**Computed mean nearest-neighbour distance and phonon-limited hole mobility at 300 K for crystals with the half-Heusler structure**

For 13 crystals with the half-Heusler structure, I ran r2SCAN calculations in VASP 6.6.1 and collected the mean nearest-neighbour distance and phonon-limited hole mobility at 300 K in the table below. For the mobility, the bands were fitted to HSE06 in VASP, and the electron–phonon couplings come from a GGA in Quantum ESPRESSO. The mean atomic mass column needs no calculation, since it is fixed by the formula.

| crystal | mean nearest-neighbour distance (Å) | mean atomic mass (u) | hole mobility at 300 K (cm²/(V s)) |
|---|---|---|---|
| ScPdAs | 2.64 | 75.4 | 943 |
| ScAuSi | 2.67 | 90.0 | 510 |
| ZrIrAs | 2.65 | 119.5 | 331 |
| LiInC | 2.33 | 44.6 | 280 |
| TaAlPt | 2.61 | 134.3 | 275 |
| ZrRhAs | 2.63 | 89.7 | 227 |
| NbRuBi | 2.72 | 134.3 | 108 |
| LiMgAs | 2.67 | 35.4 | 70 |
| TiPtSi | 2.54 | 90.3 | 65 |
| LiZnN | 2.11 | 28.8 | 64 |
| TiPdSn | 2.67 | 91.0 | 57 |
| LiMgN | 2.15 | 15.1 | 24 |
| BaSrGe | 3.40 | 99.2 | 16 |

The extremes of the phonon-limited hole mobility at 300 K are ScPdAs at 943 cm²/(V s) and BaSrGe at 16 cm²/(V s). Sorting by mean atomic mass does not put the phonon-limited hole mobility at 300 K in any recognizable order. The 4 crystals that contain arsenic have a mean phonon-limited hole mobility at 300 K of 393 cm²/(V s), against 155 cm²/(V s) for the rest.